## Calculated density of states near the Fermi level and work function for films that contain titanium

Here we collect 20 films that contain titanium and list their density of states near the Fermi level and work function. All values were calculated with r2SCAN, using VASP. The structures used here had already been relaxed with another method, PBEsol.

```
crystal          crystal structure    film  DOS within 0.2 eV of the Fermi level (states/eV per atom)  work function (eV)
TiIrSi2(010)                P2_1/m   4.0 Å                                                        0.5                 4.9
TiWO4(100)                    Pmma   7.9 Å                                                        0.2                 4.7
TiAlRu2(110)               Heusler   8.5 Å                                                        0.6                 4.6
TiCoO3(0001)                   R-3  13.8 Å                                                        0.3                 4.6
TiW6(110)                     C2/m   8.6 Å                                                        0.7                 4.6
TiAl3NiPt(010)                Amm2   7.8 Å                                                        0.6                 4.5
TiAl2(001)                I4_1/amd  18.1 Å                                                        0.4                 4.3
TiNbSi3Ge(100)                  C2   6.3 Å                                                        0.5                 4.3
TiTaSi2Ge2(100)                 C2   8.5 Å                                                        0.6                 4.3
Ti3In(0001)               P6_3/mmc   7.1 Å                                                        2.0                 4.2
Hf2TiC3(010)                  Immm   6.8 Å                                                        0.2                 4.0
HfTiSi4(110)                  F222   6.3 Å                                                        0.5                 4.0
TiPt(001)                     Pmma  14.5 Å                                                        0.9                 3.9
TiNbGe2(010)                  Cmmm   9.4 Å                                                        0.6                 3.7
Ti3Be2Ga(10-10)              P-3m1  14.6 Å                                                        0.9                 3.5
TiS(11-20)                 WC type  11.3 Å                                                        0.6                 3.5
TiMoN(11-20)                  P3m1   7.5 Å                                                        0.6                 3.4
YTiGe(100)                  P4/nmm   4.0 Å                                                        1.7                 3.3
HfTiN2(010)                   C2/m   9.3 Å                                                        0.4                 2.8
Zr2Ti2NbN5(010)               Immm   6.6 Å                                                        0.3                 2.4
```

Knowing the work function of a crystal here tells you little about its density of states near the Fermi level. The largest work function in the table belongs to TiIrSi2(010), at 4.9 eV, and the smallest to Zr2Ti2NbN5(010), at 2.4 eV. The 3 crystals that contain nitrogen have a mean work function of 2.9 eV. For the others the mean is 4.2 eV.